## Nickel-doped crystals: maximum gap near the Fermi level and maximum atomic spin moment

For 13 nickel-doped crystals we calculated the maximum gap near the Fermi level and maximum atomic spin moment with r2SCAN in VASP 6.6.1, and the table collects those values.

```
crystal,crystal structure,defect,max. gap near the Fermi level (eV),max. spin moment of an atom (μB)
Cu2O,Pn-3m,"Ni-doped, cell of 24 atoms",0.47,0.7
InCuO2,R-3m,"Ni-doped, cell of 28 atoms",0.49,1.0
ZnAlInO4,Imma,"Ni-doped, cell of 28 atoms",0.59,0.8
VCu3Se4,P-43m,"Ni-doped, cell of 32 atoms",0.66,0.7
GaInO3,P6_3/mmc,"Ni-doped, cell of 40 atoms",0.67,0.8
SiC,P3m1,"Ni-doped, cell of 70 atoms",0.82,1.1
BaCu2O2,I4_1/amd,"Ni-doped, cell of 30 atoms",0.98,0.9
MgZnO2,R3m,"Ni-doped, cell of 32 atoms",1.24,1.6
GeO2,P3_121,"Ni-doped, cell of 27 atoms",1.48,2.1
CuPN2,I-42d,"Ni-doped, cell of 32 atoms",1.50,1.6
ZnAl2O4,spinel,"Ni-doped, cell of 56 atoms",1.79,0.9
LiNbO3,R3c,"Ni-doped, cell of 40 atoms",2.31,1.5
Al2O3,R-3c,"Ni-doped, cell of 70 atoms",4.23,2.0
```

For maximum gap near the Fermi level, the two ends are Ni-doped Al2O3 at 4.23 eV and Ni-doped Cu2O at 0.47 eV. If you sort by maximum atomic spin moment, you'll see that the maximum gap near the Fermi level mostly goes up along with it, so a larger maximum atomic spin moment tends to come with a larger maximum gap near the Fermi level. Against the trend, Ni-doped InCuO2 has a larger maximum atomic spin moment than Ni-doped GaInO3, 1.0 μB against 0.8 μB, and a maximum gap near the Fermi level that is smaller, 0.49 eV against 0.67 eV. There is another exception in Ni-doped MgZnO2 and Ni-doped ZnAl2O4. Of the two, Ni-doped MgZnO2 has the larger maximum atomic spin moment, 1.6 μB against 0.9 μB, yet its maximum gap near the Fermi level is smaller than that of Ni-doped ZnAl2O4: 1.24 eV compared with 1.79 eV. For the maximum gap near the Fermi level, the 3 crystals that contain aluminium give a mean of 2.20 eV, and all the others a mean of 1.06 eV.